**Crystals that contain antimony: density and volume per atom**

This table holds density and volume per atom for 19 crystals that contain antimony. The values come from TPSS calculations run in VASP. The column for mean atomic mass is taken from the formula, not from the calculations.

| crystal | structure | mean atomic mass (u) | density (g/cm³) | volume per atom (Å³) |
|---|---|---|---|---|
| Al5SbP4 | I-4 | 38.06 | 2.84 | 22.22 |
| Na2Mg2SbP | P4mm | 41.22 | 2.77 | 24.71 |
| Mg6Sb3As | R-3m | 58.60 | 3.48 | 27.92 |
| BiSbO4 | Cmmm | 65.79 | 7.52 | 14.52 |
| AlGa2SbAs2 | I-4m2 | 73.01 | 4.82 | 25.17 |
| MgSiSb2 | Pna2_1 | 73.98 | 3.99 | 30.80 |
| Ga2SbAs | P-4m2 | 84.03 | 5.30 | 26.31 |
| Al2InSb3 | I-4m2 | 89.01 | 4.66 | 31.73 |
| NiSb | rock salt | 90.23 | 8.48 | 17.68 |
| AlIn3Sb3N | R3m | 93.84 | 5.60 | 27.83 |
| InAlSb2 | P-4m2 | 96.33 | 4.89 | 32.69 |
| In4SbAs3 | P3m1 | 100.73 | 5.41 | 30.90 |
| In4SbAs3 | P-43m | 100.73 | 5.41 | 30.90 |
| CaCd2Sb2 | P-3m1 | 101.68 | 5.82 | 29.04 |
| In3SbAs2 | I-4m2 | 102.68 | 5.42 | 31.45 |
| In4Sb3N | P-43m | 104.82 | 5.86 | 29.70 |
| GaInSb2 | R3m | 107.02 | 5.44 | 32.64 |
| InSb | wurtzite | 118.29 | 5.46 | 35.96 |
| BiSb | rock salt | 165.37 | 8.53 | 32.20 |

No crystal here exceeds the volume per atom of InSb, which is 35.96 Å³, and none falls below that of BiSbO4, which is 14.52 Å³. Crystals with a larger volume per atom mostly have a higher mean atomic mass as well. Mg6Sb3As and NiSb go against this. The volume per atom is 27.92 Å³ for Mg6Sb3As and 17.68 Å³ for NiSb, while the mean atomic mass is 58.60 u for Mg6Sb3As and 90.23 u for NiSb, so Mg6Sb3As has the lower mean atomic mass despite its larger volume per atom. A close match in volume per atom does not mean a close mean atomic mass: Al2InSb3 (31.73 Å³, 89.01 u) and BiSb (32.20 Å³, 165.37 u) show this.